The table below lists the minimum direct gap and effective electron mass of 14 crystals that contain germanium, calculated with r2SCAN in VASP 6.6.1. All calculations use structures relaxed beforehand with PBEsol. From the formula alone follows the mean atomic mass, so this column is not a calculated result.

```
crystal	structure	minimum direct gap (eV)	mean atomic mass (u)	electron mass (mₑ)
Li4Ti2SiGeO10	P-4m2	4.266	21.34	2.463
ZnGeBi2O6	R3	3.692	65.20	0.684
KNaGeF6	F-43m	6.921	27.63	0.676
Y2SiGeO7	C2/m	5.138	35.50	0.490
Hf3GeO8	Pmm2	2.635	61.34	0.478
ZrSi2GeO8	I-4m2	2.170	29.00	0.418
Li2WGeO6	P4/m	2.679	36.63	0.398
Hf2GeSnO8	Immm	2.683	56.36	0.361
MgGeO3	R32	3.782	28.99	0.326
CaAg2GeO4	I-42m	0.776	49.06	0.295
HfGeO4	P-4m2	1.698	52.52	0.286
Si9Ge	I-4m2	0.712	32.54	0.260
ZnCdGe4O10	Amm2	1.823	39.27	0.234
MgGa2GeN4	I-4	2.462	36.55	0.202
```

There is a tendency for the minimum direct gap to be larger where the effective electron mass is larger. Compared with MgGeO3, Hf3GeO8 has the larger effective electron mass (0.478 mₑ against 0.326 mₑ), but its minimum direct gap, 2.635 eV, is smaller than the 3.782 eV of MgGeO3. At 6.921 eV, the minimum direct gap of KNaGeF6 is the largest in the table, while Si9Ge has the smallest, 0.712 eV.